I ran PET-OMat-S calculations in UPET for 10 point defects in crystals that contain oxygen and collected their change in volume per atom and distance to the site's neighbours in the table below.

| crystal | crystal structure | defect | change in volume (%) | mean distance to neighbours (Å) |
|---|---|---|---|---|
| NbBiO4 | P2/c | Ta-doped, cell of 24 atoms | 0.1 | 2.025 |
| Ge3PbO8 | Immm | Ga-doped, cell of 24 atoms | 1.0 | 2.007 |
| HfTi3O8 | C222 | N-doped, cell of 36 atoms | 0.5 | 1.970 |
| ZrSO | P2_13 | 12.5% N | 0.1 | 2.052 |
| Y2Hf2O7 | Fd-3m | Bi-doped, cell of 44 atoms | 3.1 | 2.310 |
| Ba3In2O5F2 | I4/mmm | Ti-doped, cell of 24 atoms | -2.4 | 1.962 |
| GaBO3 | R-3c | Mg-doped, cell of 40 atoms | 1.4 | 2.113 |
| MnAlO3 | P-1 | Zn-doped, cell of 30 atoms | -0.6 | 2.076 |
| LiO | P6_3/mmc | Ca-doped, cell of 72 atoms | 2.8 | 2.273 |
| ZrO2 | P2_1/c | 12.5% N | 2.0 | 2.297 |

Sorting by distance to the site's neighbours roughly sorts by change in volume per atom too, since larger distances to the site's neighbours tend to come with larger changes in volume per atom. One pair that does not fit is Zn-doped MnAlO3 (distance to the site's neighbours 2.076 Å, change in volume per atom -0.6 %) and Ga-doped Ge3PbO8 (distance to the site's neighbours 2.007 Å, change in volume per atom 1.0 %). The distance to the site's neighbours of Zn-doped MnAlO3 is larger, and still its change in volume per atom is smaller. The distance to the site's neighbours is almost equal for N-doped HfTi3O8 and Ti-doped Ba3In2O5F2, 1.970 Å against 1.962 Å, yet the change in volume per atom differs clearly, 0.5 % against -2.4 %.